## Computed elastic constant C11 and density for a set of crystals that contain potassium

The following table contains calculated values of elastic constant C11 and density for 11 crystals that contain potassium. The calculations were carried out in SevenNet with SevenNet-l3i5+D3(BJ).

```
crystal       structure  C11 (GPa)  density (g/cm³)
KLiNbSbO6            R3        223            4.899
K2CdCl2F2        P4/mmm         59            2.787
KN3                R-3m         31            1.623
K4TaSbO6             P3         84            4.499
Rb2KAsCl6         Fm-3m         48            2.614
KNaTa2O6         P4/mmm        434            6.813
KN3              P4/mmm         45            1.956
K2Se       antifluorite         30            2.377
K2CdI2F2         P4/mmm         46            3.796
K2CdBr2F2        P4/mmm         53            3.386
KLiTa2O6             R3        167            6.756
```

In general, the elastic constant C11 tends to be higher where the density is higher. This is a tendency, not a strict rule. An exception to this tendency is formed by K2CdI2F2 and K2CdCl2F2. The density of K2CdI2F2 is higher (3.796 g/cm³ against 2.787 g/cm³), yet its elastic constant C11 (46 GPa) is lower than that of K2CdCl2F2 (59 GPa).

A single element is replaced by the next one down its group in the series K2CdCl2F2 59 GPa, K2CdBr2F2 53 GPa, K2CdI2F2 46 GPa. At each step, the elastic constant C11 falls. For KNaTa2O6, the elastic constant C11 is highest in the table, at 434 GPa. For K2Se, it is lowest, at 30 GPa. If KNaTa2O6 is compared with KLiTa2O6, almost equal values of density are found, 6.813 g/cm³ and 6.756 g/cm³. The elastic constant C11 is clearly different, though: 434 GPa and 167 GPa.